Density of states near the Fermi level, density and volume per atom of crystals of space group P6_3/mmc

We calculated the density of states near the Fermi level, density and volume per atom of 9 crystals of space group P6_3/mmc. The method was LAK, and the program was VASP 6.6.1. The mean atomic mass comes from the formula alone, not from the calculations.

| crystal | DOS within 0.2 eV of the Fermi level (states/eV per atom) | mean atomic mass (u) | density (g/cm³) | volume per atom (Å³) |
|---|---|---|---|---|
| Sn | 0.02 | 118.71 | 5.183 | 38.0 |
| Hf2InC | 0.23 | 120.95 | 11.094 | 18.1 |
| Pt2Si | 0.36 | 139.41 | 14.894 | 15.5 |
| Ni2Sn | 0.63 | 78.70 | 9.157 | 14.3 |
| Cu3Ge | 0.27 | 65.82 | 8.375 | 13.1 |
| AlC | 0.52 | 19.50 | 2.837 | 11.4 |
| Cr2AlC | 0.66 | 35.75 | 5.329 | 11.1 |
| Ni2Si | 0.56 | 48.49 | 7.298 | 11.0 |
| RuMoN2 | 0.86 | 56.26 | 9.059 | 10.3 |

RuMoN2 has the highest density of states near the Fermi level in the table, 0.86 states/eV per atom. Sn has the lowest, 0.02 states/eV per atom. As a rule, the density of states near the Fermi level is lower where the volume per atom is larger. The rule does not always hold. Among the departures from this tendency is Ni2Sn. Its volume per atom of 14.3 Å³ exceeds the 11.4 Å³ of AlC, whereas its density of states near the Fermi level (0.63 states/eV per atom) is higher than the 0.52 states/eV per atom found for AlC.